Calculations with HSE06, performed in the unnamed plane-wave code, provide the gap between filled and empty levels and maximum atomic spin moment of the 9 point defects in crystals that contain oxygen shown below. Before these calculations, all structures had been relaxed using PBEsol.

| crystal | crystal structure | defect | gap between filled and empty levels (eV) | max. spin moment of an atom (μB) |
|---|---|---|---|---|
| Ba2LaNbO6 | I4/m | O vacancy (6-fold site), cell of 39 atoms | 0.00 | 0.18 |
| MgZnSn2O6 | R3 | Sn vacancy (site 1 of 2), cell of 39 atoms | 0.00 | 0.64 |
| LiAlO2 | P4_12_12 | Co-doped, cell of 32 atoms | 3.60 | 2.93 |
| Ca2Ti2MnO8 | C2/m | O vacancy (next to 2 Ti), cell of 25 atoms | 1.38 | 2.53 |
| ZrO2 | P2_1/c | Gd-doped, cell of 24 atoms | 0.00 | 6.90 |
| MgZnSi2O6 | R3 | Sb-doped, cell of 40 atoms | 1.20 | 0.16 |
| ZrHf3O8 | Pmm2 | 3.12% N | 1.42 | 0.57 |
| NiO | R-3m | Ca-doped, cell of 28 atoms | 4.51 | 1.70 |
| ScInSi2O7 | C2 | Sb-doped, cell of 33 atoms | 1.29 | 0.23 |

Knowing the gap between filled and empty levels of a crystal in this table gives little indication of its maximum atomic spin moment.